This table contains maximum atomic spin moment, formation energy and lattice parameter a of 7 crystals of space group I-42d that contain oxygen. The values come from PBE+U calculations run in VASP 6.6.1. Unlike the other columns, the mean atomic mass does not come from the calculations but from the formula.

```
crystal      max. spin moment of an atom (μB)  formation energy (eV/atom)  mean atomic mass (u)  a (Å)
Cs2Rb3Fe3O6                              4.11                       −1.56                  56.1  8.976
CsRb4Fe3O6                               4.12                       −1.56                  52.7  8.828
Rb5FeNi2O6                               4.11                       −1.37                  49.8  8.682
Rb5CrFe2O6                               3.65                       −1.58                  49.1  8.763
Rb5VFe2O6                                3.65                       −1.67                  49.0  8.858
K5FeCo2O6                                4.09                       −1.54                  33.2  8.526
K5MnFe2O6                                4.31                       −1.60                  32.7  8.598
```

Cs2Rb3Fe3O6 has the largest lattice parameter a, at 8.976 Å. K5FeCo2O6 has the smallest, at 8.526 Å. Where the mean atomic mass is higher, the lattice parameter a is usually larger too. The tendency does not hold for Rb5FeNi2O6 compared with Rb5VFe2O6. With mean atomic mass values of 49.8 u and 49.0 u, their lattice parameters a are 8.682 Å and 8.858 Å, so the lattice parameter a of Rb5FeNi2O6 is smaller.